Here you will find 11 gallium-doped crystals together with their distance to the site's neighbours, change in volume per atom and substitution energy. Every value comes from a PBE calculation run in VASP.

```
crystal	crystal structure	defect	mean distance to neighbours (Å)	change in volume (%)	substitution energy (eV)
Si3N4	I-43d	Ga-doped, cell of 28 atoms	1.919	2.248	3.0
Al2O3	R-3c	Ga-doped, cell of 40 atoms	2.002	0.945	3.2
MgZnSn2O6	R3	Ga-doped, cell of 40 atoms	2.004	0.471	0.2
HfTiSi2C4	P3m1	Ga-doped, cell of 32 atoms	2.088	1.263	1.9
YAl3N4	C2/m	Ga-doped, cell of 32 atoms	2.191	0.151	2.2
CdSO4	Pmn2_1	Ga-doped, cell of 24 atoms	2.288	-0.759	1.2
ZnCr2S4	spinel	Ga-doped, cell of 28 atoms	2.353	-0.381	0.5
In4AsP3	R3m	Ga-doped, cell of 32 atoms	2.455	-1.375	-0.1
Pt2Ge	P-62m	Ga-doped, cell of 27 atoms	2.614	-0.050	-0.3
MoSi2	I4/mmm	Ga-doped, cell of 27 atoms	2.660	0.750	0.7
ZnAl4Pd	I422	Ga-doped, cell of 24 atoms	2.676	0.526	0.1
```

Crystals with a larger distance to the site's neighbours tend to have a lower substitution energy, though not in every case. The trend does not hold for Ga-doped CdSO4 and Ga-doped MgZnSn2O6. Ga-doped CdSO4 has a larger distance to the site's neighbours than Ga-doped MgZnSn2O6 (2.288 Å and 2.004 Å). Its substitution energy of 1.2 eV is still higher than the 0.2 eV of Ga-doped MgZnSn2O6. The same happens with Ga-doped MoSi2 and Ga-doped In4AsP3. Although Ga-doped MoSi2 has a larger distance to the site's neighbours than Ga-doped In4AsP3 (2.660 Å versus 2.455 Å), its substitution energy of 0.7 eV is higher than that of Ga-doped In4AsP3, which is -0.1 eV. The 3 crystals that contain zinc have a mean substitution energy of 0.3 eV. The others average 1.5 eV. All defects here carry no charge. Their energies refer to atoms exchanged with the pure elements.